Here we have 15 sheets that contain molybdenum. Their electron affinity and ionisation energy were computed with r2SCAN, using VASP.

```
crystal       electron affinity (eV)  ionisation energy (eV)
W2MoSe2S4                       4.02                     5.8
ZrMo2O8                         5.49                     9.2
CdMoTeO6                        4.74                     8.3
WMoSeS3                         4.08                     5.9
WMo2Se6                         3.95                     5.5
WMoTe3S                         3.91                     5.0
Nb2WMoSe8                       5.55                     5.6
Mo2TeSe2S                       3.95                     5.4
Ti2W2MoS10                      6.09                     6.2
Mo2TeSe3                        3.95                     5.4
W2MoS6                          4.22                     6.0
Mo2SeS3                         4.28                     5.9
W2MoTe4Se2                      3.79                     5.0
ReMoS4                          4.43                     4.9
W2MoTe2Se2S2                    3.78                     5.3
```

Looking at the electron affinity, Ti2W2MoS10 sits at the top with 6.09 eV, while W2MoTe2Se2S2 is at the bottom with 3.78 eV. There is a clear tendency in the table for a larger electron affinity to come with a higher ionisation energy. Look at ReMoS4 and WMo2Se6 to see that the rule is not strict: ReMoS4 has a larger electron affinity (4.43 eV against 3.95 eV), but a lower ionisation energy (4.9 eV against 5.5 eV). W2MoS6 and Nb2WMoSe8 form one more exception. Although Nb2WMoSe8 has the larger electron affinity (5.55 eV, compared with 4.22 eV for W2MoS6), the ionisation energy of Nb2WMoSe8 is lower, at 5.6 eV against 6.0 eV. The electron affinity hardly separates ZrMo2O8 (5.49 eV) from Nb2WMoSe8 (5.55 eV), while the ionisation energy does: 9.2 eV for ZrMo2O8, 5.6 eV for Nb2WMoSe8. A mean electron affinity of 4.15 eV holds for the 9 crystals that contain selenium, while the rest average 4.81 eV.